For 9 crystals that contain oxygen, the table lists the maximum atomic spin moment and formation energy as computed with PBEsol. I ran all calculations in Quantum ESPRESSO 7.5.

| crystal | max. spin moment of an atom (μB) | formation energy (eV/atom) |
|---|---|---|
| LiMnPO4 (I-4) | 4.0 | -2.142 |
| TiNbV2O8 (Immm) | 1.0 | -2.676 |
| Ti2Te2O (P-6m2) | 0.6 | -1.281 |
| Li3NbCo2O6 (C2/m) | 2.5 | -1.811 |
| Mn2O3 (Cmcm) | 3.1 | -1.492 |
| NiAsO3 (R3c) | 1.4 | -0.849 |
| Ti2Se2O (P-6m2) | 0.4 | -1.692 |
| V2CrInO8 (C2/m) | 2.2 | -2.179 |
| Li2MnAlO4 (Pmn2_1) | 3.0 | -2.208 |

- At the upper end of the maximum atomic spin moment values lies LiMnPO4 with 4.0 μB. At the lower end lies Ti2Se2O with 0.4 μB.
- Within this table, the formation energy and the maximum atomic spin moment appear to be unrelated.
- LiMnPO4 and V2CrInO8 have nearly the same formation energy (-2.142 eV/atom and -2.179 eV/atom) but clearly different maximum atomic spin moments (4.0 μB and 2.2 μB).
- Averaged over the 3 crystals that contain titanium, the maximum atomic spin moment is 0.7 μB. The remaining crystals average 2.7 μB.